**Crystals of two elements: volume per atom and density**

The table holds 8 crystals of two elements. It lists their volume per atom and density. UPET 0.3.1 was used to compute these with PET-MAD-S 1.6.

| crystal | structure | volume per atom (Å³) | density (g/cm³) |
|---|---|---|---|
| Cu3Ag | C2/m | 13.037 | 9.50 |
| Sn3N4 | Fd-3m | 13.178 | 7.42 |
| V5S4 | I4/m | 14.047 | 5.03 |
| WMo3 | Cmmm | 15.859 | 12.35 |
| Ta2O5 | Pbam | 17.653 | 5.94 |
| Zn5Sn | R32 | 17.714 | 6.96 |
| Hf3As4 | C2/m | 21.454 | 9.23 |
| AuSn2 | fluorite | 25.536 | 9.42 |

The volume per atom ranges from 13.037 Å³ to 25.536 Å³. The low end is Cu3Ag. The high end is AuSn2. The density does not follow the volume per atom in any clear way here. Density is the mean atomic mass divided by the volume per atom. With the mass in u and the volume in Å³, multiplying by 1.6605 gives g/cm³.